This section collects volume per atom and Debye temperature for 8 crystals of space group P3m1. The values are results of SevenNet-0 calculations carried out with SevenNet.

| crystal | volume per atom (Å³) | elastic Debye temperature (K) |
|---|---|---|
| AlGaInSb3 | 32.203 | 176.75 |
| In2SbP | 31.406 | 158.38 |
| Mg2Cd2TeSe3 | 30.146 | 186.24 |
| AlGaInAs3 | 25.572 | 244.43 |
| BaGa4Sn | 24.985 | 106.86 |
| AlGaInP3 | 22.608 | 329.72 |
| YBiO3 | 14.861 | 284.25 |
| TaVC | 12.853 | 388.35 |

Among these crystals, TaVC has the highest Debye temperature (388.35 K), while BaGa4Sn has the lowest (106.86 K). There is a general tendency for the Debye temperature to be lower in crystals whose volume per atom is larger. An exception is found in AlGaInSb3 and BaGa4Sn. The volume per atom is 32.203 Å³ for AlGaInSb3 and 24.985 Å³ for BaGa4Sn, so AlGaInSb3 has the larger volume per atom, while its Debye temperature, 176.75 K, is higher than that of BaGa4Sn, 106.86 K. For AlGaInP3 329.72 K, AlGaInAs3 244.43 K, AlGaInSb3 176.75 K, where a single element is exchanged for heavier members of its group, each step lowers the Debye temperature.

Calculations of this kind do not show whether all of these crystals can be made, and some of them exist only on paper.